### Distance to the site's neighbours and change in volume per atom for point defects in crystals that contain gold

The table lists the distance to the site's neighbours and change in volume per atom of 6 point defects in crystals that contain gold, calculated with HSEsol in the unnamed code.

| crystal | crystal structure | defect | mean distance to neighbours (Å) | change in volume (%) |
|---|---|---|---|---|
| Ba3Zn2Au2P4 | P-3m1 | Ag-doped, cell of 44 atoms | 2.6205 | 0.233 |
| AuSn | NiAs type | 6.25% Si | 2.6460 | −1.422 |
| Cu2AuPd6Sn3 | Pmmm | 25% Ga | 2.7977 | 1.345 |
| In3Au4Sn3 | P3m1 | Ag-doped, cell of 30 atoms | 2.8308 | 0.144 |
| Au | fcc | Ir-doped, cell of 27 atoms | 2.8538 | −0.835 |
| Ag3Au | I4/mmm | In-doped, cell of 32 atoms | 2.9067 | 0.741 |

Of all entries, In-doped Ag3Au has the largest distance to the site's neighbours and Ag-doped Ba3Zn2Au2P4 the smallest: 2.9067 Å and 2.6205 Å. There is no clear relation between the distance to the site's neighbours and the change in volume per atom of these crystals.